**Crystals that contain molybdenum: band gap and net spin moment per atom**

Band gap and net spin moment per atom of 14 crystals that contain molybdenum, from LAK calculations in VASP. Geometries come from a relaxation with r2SCAN.

```
crystal            band gap (eV)  net moment per atom (μB)
K3MoCl6 (Fm-3m)              2.8                      0.30
K3MoBr6 (Fm-3m)              2.7                      0.30
K3MoI6 (Fm-3m)               2.3                      0.30
K3MoF6 (Fm-3m)               2.1                      0.30
Ni4WMo3O16 (C2)              1.6                      0.33
Hf2NbMoO8 (C222)             0.8                      0.25
HfTiNbMoO8 (P2)              0.5                      0.25
Ag4Mo (I4/m)                 0.0                      0.64
Ti2NbMoO8 (C222)             0.0                      0.25
HfTi2MoO8 (Cmmm)             0.0                      0.17
Sr2MnMoO6 (Fm-3m)            0.0                      0.42
CoPtMo2 (P3m1)               0.0                      0.39
Sr2WMoO6 (Fm-3m)             0.0                      0.20
CoRuMo2 (P3m1)               0.0                      0.37
```

No clear link between band gap and net spin moment per atom appears here. The largest net spin moment per atom belongs to Ag4Mo at 0.64 μB, the smallest net spin moment per atom to HfTi2MoO8 at 0.17 μB.

These calculations do not show whether all of these crystals can be made. Some exist only on paper.